We report the surface energy and mean nearest-neighbour distance of 7 films with (11-20) faces that contain arsenic. Each value was calculated with PET-OMAD-S, as implemented in UPET.

```json
[
  {"crystal": "CsCd4As3(11-20)", "crystal structure": "R-3m", "film": "11.2 Å", "surface energy (J/m²)": 0.4, "mean nearest-neighbour distance (Å)": 2.776},
  {"crystal": "GaInBiAs(11-20)", "crystal structure": "R3m", "film": "13.2 Å", "surface energy (J/m²)": 0.4, "mean nearest-neighbour distance (Å)": 2.567},
  {"crystal": "Mg2Sn2As3(11-20)", "crystal structure": "R3m", "film": "6.1 Å", "surface energy (J/m²)": 0.6, "mean nearest-neighbour distance (Å)": 2.659},
  {"crystal": "AlGa2InAs4(11-20)", "crystal structure": "R3m", "film": "8.3 Å", "surface energy (J/m²)": 0.6, "mean nearest-neighbour distance (Å)": 2.465},
  {"crystal": "AlAs(11-20)", "crystal structure": "wurtzite", "film": "10.0 Å", "surface energy (J/m²)": 0.7, "mean nearest-neighbour distance (Å)": 2.434},
  {"crystal": "MgBe2As2(11-20)", "crystal structure": "P-3m1", "film": "7.5 Å", "surface energy (J/m²)": 0.8, "mean nearest-neighbour distance (Å)": 2.322},
  {"crystal": "B2SbAs(11-20)", "crystal structure": "R3m", "film": "5.3 Å", "surface energy (J/m²)": 1.3, "mean nearest-neighbour distance (Å)": 2.013}
]
```

The mean nearest-neighbour distance spans from 2.013 Å for B2SbAs(11-20) to 2.776 Å for CsCd4As3(11-20). The surface energy mostly decreases as the mean nearest-neighbour distance increases. The trend does not hold for Mg2Sn2As3(11-20) and GaInBiAs(11-20). Although the mean nearest-neighbour distance of Mg2Sn2As3(11-20) is larger (2.659 Å compared with 2.567 Å), its surface energy is higher, at 0.6 J/m² against 0.4 J/m².